### Calculated mean nearest-neighbour distance, density and formation energy of crystals that contain chlorine

The mean nearest-neighbour distance, density and formation energy of 10 crystals that contain chlorine are collected here. Each value is the result of a calculation with SCAN in GPAW 26.7.0.

\begin{tabular}{lrrr}
\hline
crystal & mean nearest-neighbour distance (Å) & density (g/cm³) & formation energy (eV/atom) \\
\hline
LiCl (wurtzite) & 2.36 & 1.7 & -2.0869 \\
LiCl (rock salt) & 2.56 & 2.1 & -2.0998 \\
VCl (rock salt) & 2.65 & 3.8 & -0.2669 \\
CaCdAsCl (P-6m2) & 2.69 & 3.9 & -1.2474 \\
CsScCl3 (cubic perovskite) & 2.78 & 3.5 & -2.2652 \\
LiCl (CsCl type) & 2.83 & 2.0 & -1.8032 \\
CsScBr2Cl (P4/mmm) & 2.86 & 4.1 & -2.0583 \\
KPbCl3 (cubic perovskite) & 3.04 & 3.3 & -1.6067 \\
CsPbCl3 (cubic perovskite) & 3.05 & 4.1 & -1.7378 \\
Cs2BrCl (P4/mmm) & 3.63 & 4.2 & -2.1966 \\
\hline
\end{tabular}

Among these crystals, Cs2BrCl has the highest density (4.2 g/cm³) and LiCl (wurtzite) the lowest density (1.7 g/cm³). There is a broad trend in the table. A larger mean nearest-neighbour distance tends to go with a higher density, though not in every case. Not every crystal fits. LiCl (CsCl type) has the larger mean nearest-neighbour distance (2.83 Å, against 2.65 Å for VCl) but the lower density (2.0 g/cm³, against 3.8 g/cm³). With 2.78 Å and 2.83 Å, CsScCl3 and LiCl (CsCl type) have almost equal mean nearest-neighbour distances. Their densities, 3.5 g/cm³ and 2.0 g/cm³, are clearly apart. Of the crystals listed, 3 contain lithium. Their mean density is 1.9 g/cm³, while the remaining crystals average 3.8 g/cm³.